Computed mean nearest-neighbour distance and formation energy of crystals that contain lead

The table below lists the mean nearest-neighbour distance and formation energy of 8 crystals that contain lead, all calculated with SG4 in VASP 6.6.1.

| crystal | structure | mean nearest-neighbour distance (Å) | formation energy (eV/atom) |
|---|---|---|---|
| CdPbP2 | I-42d | 2.564 | 0.171 |
| CdPbAsP | I2_12_12_1 | 2.589 | 0.151 |
| CdPbAsP | P-4 | 2.593 | 0.151 |
| CdPbAs2 | I-42d | 2.654 | 0.126 |
| Hg3PbTe4 | P-43m | 2.874 | -0.063 |
| Sn3PbTe4 | Pm-3m | 3.147 | -0.313 |
| SnPb3Te4 | Pm-3m | 3.190 | -0.333 |
| BaPb2 | CdI2 type | 3.215 | -0.461 |

There is an inverse tendency here: a higher formation energy usually comes with a smaller mean nearest-neighbour distance. No crystal in the table exceeds BaPb2 in mean nearest-neighbour distance, which reaches 3.215 Å there, and none falls below CdPbP2, at 2.564 Å.